Longitudinal speed of sound, minimum optical phonon frequency, Young's modulus and volume per atom for a set of crystals of space group Cmcm

Below are 11 crystals of space group Cmcm with their longitudinal speed of sound, minimum optical phonon frequency, Young's modulus and volume per atom, all calculated with SevenNet-l3i5 using SevenNet.

| crystal | longitudinal speed of sound (km/s) | min. optical phonon at Γ (cm⁻¹) | Young's modulus (GPa) | volume per atom (Å³) |
|---|---|---|---|---|
| LaRe2SiC | 4.908 | 78.30 | 135.67 | 16.58 |
| InCuAu | 3.127 | 32.87 | 39.66 | 17.53 |
| ZnGe2O5 | 6.770 | 92.51 | 162.29 | 11.19 |
| MgHf2O5 | 5.735 | 63.07 | 166.79 | 13.47 |
| ZnSi2O5 | 7.928 | 96.01 | 191.75 | 9.89 |
| SrZnTeO | 3.734 | −124.95 | 57.88 | 22.46 |
| LuRe2SiC | 4.644 | 41.59 | 127.73 | 15.44 |
| Hf3Co2Ge3 | 4.401 | 47.35 | 118.85 | 16.23 |
| LaTiGe2 | 4.322 | 42.99 | 71.67 | 22.08 |
| FeCo3Ge | 5.681 | 61.62 | 140.02 | 11.51 |
| CaHf2O5 | 5.695 | 65.20 | 145.36 | 14.72 |

At 7.928 km/s, the longitudinal speed of sound of ZnSi2O5 is the highest. At 3.127 km/s, that of InCuAu is the lowest. As a tendency, the longitudinal speed of sound is higher where the Young's modulus is higher. MgHf2O5 and ZnGe2O5 go against it. Although the Young's modulus of MgHf2O5 (166.79 GPa) is higher than that of ZnGe2O5 (162.29 GPa), its longitudinal speed of sound (5.735 km/s) is lower than the 6.770 km/s of ZnGe2O5. Split the table: 5 crystals contain oxygen, with a mean longitudinal speed of sound of 5.972 km/s. The others average 4.514 km/s.

Read each negative value in the table as an imaginary frequency. If one appears, the structure is not stable as given.